The table lists the bulk modulus and volume per atom of 8 crystals of four elements, calculated with PBEsol in VASP.

| crystal | structure | bulk modulus (GPa) | volume per atom (Å³) |
|---|---|---|---|
| LaNbGe2O8 | I-4m2 | 174.13 | 12.635 |
| ScZrNi4Si4 | Cmmm | 171.54 | 13.474 |
| CaGaSiH | P3m1 | 59.15 | 16.491 |
| Zr3Al3Cu2Pt | P-62m | 142.41 | 16.646 |
| AgBiTeO | P4/nmm | 75.96 | 20.542 |
| SiGeSb2O | Cc | 21.62 | 23.732 |
| CaCdAsCl | P-6m2 | 42.13 | 27.916 |
| ZnHgTeSe | Pmm2 | 50.81 | 28.288 |

The largest volume per atom belongs to ZnHgTeSe, the smallest to LaNbGe2O8. Bulk modulus and volume per atom mostly move in opposite directions here. One exception: ZnHgTeSe has a higher bulk modulus than SiGeSb2O (50.81 GPa against 21.62 GPa), while its volume per atom is larger (28.288 Å³ against 23.732 Å³).